**Calculated maximum atomic spin moment and band gap on the k-point mesh of crystals of space group R-3**

For 11 crystals of space group R-3, maximum atomic spin moment and band gap on the k-point mesh were computed at the r2SCAN level using VASP and are summarized in the table. Input structures were relaxed with PBE+U in a separate step. A gap below 0.1 eV counts as zero.

<table>
<tr><th>crystal</th><th>max. spin moment of an atom (μB)</th><th>gap on the k-point mesh (eV)</th></tr>
<tr><td>SrV2Co2O8</td><td>2.6</td><td>1.42</td></tr>
<tr><td>NaCoAsO4</td><td>2.7</td><td>1.27</td></tr>
<tr><td>BaCo2As2O8</td><td>2.7</td><td>1.24</td></tr>
<tr><td>La2CrCoO6</td><td>2.8</td><td>1.14</td></tr>
<tr><td>Cr6MoO12</td><td>2.9</td><td>0.74</td></tr>
<tr><td>La2CoNiO6</td><td>1.5</td><td>0.73</td></tr>
<tr><td>SrNi2Bi2O8</td><td>1.6</td><td>0.00</td></tr>
<tr><td>MnNi6Ag6O14</td><td>3.1</td><td>0.00</td></tr>
<tr><td>LiTi2Mn6O13</td><td>3.9</td><td>0.00</td></tr>
<tr><td>NaTi6Cr2O13</td><td>2.8</td><td>0.00</td></tr>
<tr><td>Cr3CdO7</td><td>2.2</td><td>0.00</td></tr>
</table>

Within this table, band gap on the k-point mesh does not follow maximum atomic spin moment in any evident way. The band gap on the k-point mesh averages 1.16 eV over the 5 entries that contain cobalt and 0.12 eV over all other entries.